Calculated mean nearest-neighbour distance, density of states near the Fermi level and work function for single layers

The following 7 single layers were calculated with r2SCAN in VASP 6.6.1. The table gives their mean nearest-neighbour distance, density of states near the Fermi level and work function.

```
crystal      mean nearest-neighbour distance (Å)  DOS within 0.2 eV of the Fermi level (states/eV per atom)  work function (eV)
HfSn2Te4Se2                                 2.80                                                       0.26               5.434
ZrCl                                        2.64                                                       0.19               3.746
ReWTe3S                                     2.54                                                       0.32               4.678
Ta2MoS6                                     2.44                                                       0.59               6.132
RuO2                                        1.99                                                       1.00               6.489
CdWMoO6                                     1.90                                                       0.33               4.699
MgC12                                       1.50                                                       0.13               3.373
```

In general, a larger work function goes with a higher density of states near the Fermi level in this table. One exception is HfSn2Te4Se2 compared with ReWTe3S. Its work function of 5.434 eV exceeds the 4.678 eV of ReWTe3S, while its density of states near the Fermi level of 0.26 states/eV per atom is lower than the 0.32 states/eV per atom of ReWTe3S.